## Notes on crystals of space group P3m1: Debye temperature, elastic constant C12, shear modulus and elastic constant C11

Below are 9 crystals of space group P3m1. For each, the Debye temperature, elastic constant C12, shear modulus and elastic constant C11 were calculated with PET-OMat-S, using UPET 0.3.1.

```
crystal   elastic Debye temperature (K)  C12 (GPa)  shear modulus (GPa)  C11 (GPa)
CoNiPt                              381        150                 97.3      376.3
Co2NiCu                             441        133                 78.5      298.4
ScIn2N3                             407         98                 52.4      208.9
Si5Ge                               543         44                 58.3      168.1
Al3As2P                             422         44                 41.9      134.9
Al3BiSbP                            276         33                 28.2       91.3
SiSn2                               249         26                 26.6       82.0
AuSnBi                               93         33                  7.3       55.8
GaTlBi2                             130         23                 13.0       47.4
```

On the whole, the elastic constant C11 is higher where the shear modulus is higher. This is a tendency, not a law. Si5Ge is an exception. Its shear modulus is higher than that of ScIn2N3 (58.3 GPa against 52.4 GPa). Yet its elastic constant C11, 168.1 GPa, is lower than that of ScIn2N3, 208.9 GPa. On average, the shear modulus is 16.2 GPa for the 3 crystals that contain bismuth, and 59.2 GPa for the rest. Of all entries, CoNiPt has the highest shear modulus (97.3 GPa). At the other end stands AuSnBi, with 7.3 GPa.